This memo covers 14 films with (10-10) faces that contain ruthenium. For each one the table gives the density of states near the Fermi level and work function, calculated with PBE in Quantum ESPRESSO.

```
crystal            crystal structure                    film  DOS within 0.2 eV of the Fermi level (states/eV per atom)  work function (eV)
NiRu(10-10)                     R-3m                   6.0 Å                                                       1.83                4.78
NiRu3(10-10)                       –  9 Å, Ni at the surface                                                       1.59                4.94
Ru(10-10)                          –  7 Å, Ru at the surface                                                       1.47                4.81
NiRu2(10-10)                       –  7 Å, Ni at the surface                                                       1.38                4.92
PtRu3(10-10)                       –  9 Å, Pt at the surface                                                       1.36                5.39
RhRu2(10-10)               CdI2 type                  11.7 Å                                                       1.31                4.64
CoRu3(10-10)                       –  9 Å, Co at the surface                                                       1.27                4.80
NbAl2Ru3(10-10)                P-3m1                   3.8 Å                                                       1.18                4.55
CoRu(10-10)                    P-3m1                   9.2 Å                                                       1.17                4.74
IrRu2(10-10)                       –  7 Å, Ir at the surface                                                       1.03                5.32
RuRe(10-10)                    P-3m1                   7.1 Å                                                       0.97                4.73
RuMoP(10-10)                   P-62m                  10.5 Å                                                       0.95                4.10
Zr3VRu3Si2(10-10)              P-62m                  17.2 Å                                                       0.79                3.48
Al6Cu2Ru(10-10)                P-3m1                  10.6 Å                                                       0.48                4.39
```

Sorting the table by density of states near the Fermi level puts most crystals in a similar order by work function, so a higher density of states near the Fermi level usually means a larger work function. I find that NiRu(10-10) and IrRu2(10-10) break the tendency. NiRu(10-10) has the higher density of states near the Fermi level (1.83 states/eV per atom to 1.03 states/eV per atom), while its work function, 4.78 eV, is smaller than that of IrRu2(10-10), 5.32 eV. Of all entries, PtRu3(10-10) shows the largest work function (5.39 eV), while Zr3VRu3Si2(10-10) shows the smallest work function (3.48 eV).